## Table of formation energy, density and volume per atom for crystals of two elements

Calculations with r2SCAN+D3(BJ) in the unnamed plane-wave code give the formation energy, density and volume per atom of the 13 crystals of two elements shown in the table. Mean atomic masses derive from the formulas, not from the calculations.

| crystal | structure | formation energy (eV/atom) | density (g/cm³) | mean atomic mass (u) | volume per atom (Å³) |
|---|---|---|---|---|---|
| WSi2 | P6_422 | -0.307 | 10.100 | 80 | 13.15 |
| LiSc | P4mm | 0.124 | 2.005 | 26 | 21.49 |
| CN | Pnnm | 0.306 | 3.534 | 13 | 6.11 |
| Sc2S3 | C2/m | -2.251 | 2.945 | 37 | 20.98 |
| ZrSe2 | P4_2/nmc | -1.303 | 5.809 | 83 | 23.74 |
| HgSe | P3_221 | -0.258 | 8.798 | 140 | 26.38 |
| Ta2S5 | C2/c | -1.003 | 5.889 | 75 | 21.03 |
| TeSe5 | C2 | -0.002 | 5.116 | 87 | 28.26 |
| Y2O3 | P-3m1 | -3.885 | 5.595 | 45 | 13.40 |
| TaTe2 | Pnma | -0.401 | 9.081 | 145 | 26.58 |
| MoN | P6_3mc | -0.568 | 9.183 | 55 | 9.94 |
| TiSi2 | Fddd | -0.592 | 4.207 | 35 | 13.69 |
| Al5Mo | R32 | -0.267 | 4.289 | 38 | 14.90 |

Here density gives no clear indication of formation energy. The formation energy ranges from -3.885 eV/atom for Y2O3 to 0.306 eV/atom for CN.